Crystals of three elements: net spin moment per atom, density of states near the Fermi level, degree of spin polarisation near the Fermi level and density

For 6 crystals of three elements, the net spin moment per atom, density of states near the Fermi level, degree of spin polarisation near the Fermi level and density are given in the following table. The values were obtained from calculations with TPSS in VASP 6.6.1.

\begin{tabular}{lrrrr}
\hline
crystal & net moment per atom (μB) & DOS within 0.2 eV of the Fermi level (states/eV per atom) & degree of spin polarisation (\%) & density (g/cm³) \\
\hline
MnGaNi2 (I4/mmm) & 1.03 & 0.4 & 8.81 & 8.5 \\
MnGaPt2 (Heusler) & 1.04 & 0.5 & 17.39 & 14.5 \\
CoNiSi2 (Pmm2) & 0.09 & 0.3 & 22.06 & 6.5 \\
FeNiSb (P-62m) & 0.73 & 0.7 & 50.97 & 8.9 \\
HfVFe2 (Heusler) & 0.26 & 0.9 & 62.38 & 10.6 \\
FeNiP (P-62m) & 0.41 & 0.6 & 64.91 & 7.5 \\
\hline
\end{tabular}

The lowest density of states near the Fermi level in this set, 0.3 states/eV per atom, belongs to CoNiSi2, and the highest density of states near the Fermi level, 0.9 states/eV per atom, belongs to HfVFe2. As a rule, crystals with a higher density of states near the Fermi level are seen to have a higher degree of spin polarisation near the Fermi level as well, although there are exceptions. The trend does not hold everywhere. Compared with CoNiSi2, MnGaNi2 has a higher density of states near the Fermi level (0.4 states/eV per atom against 0.3 states/eV per atom), but its degree of spin polarisation near the Fermi level is lower (8.81 % against 22.06 %).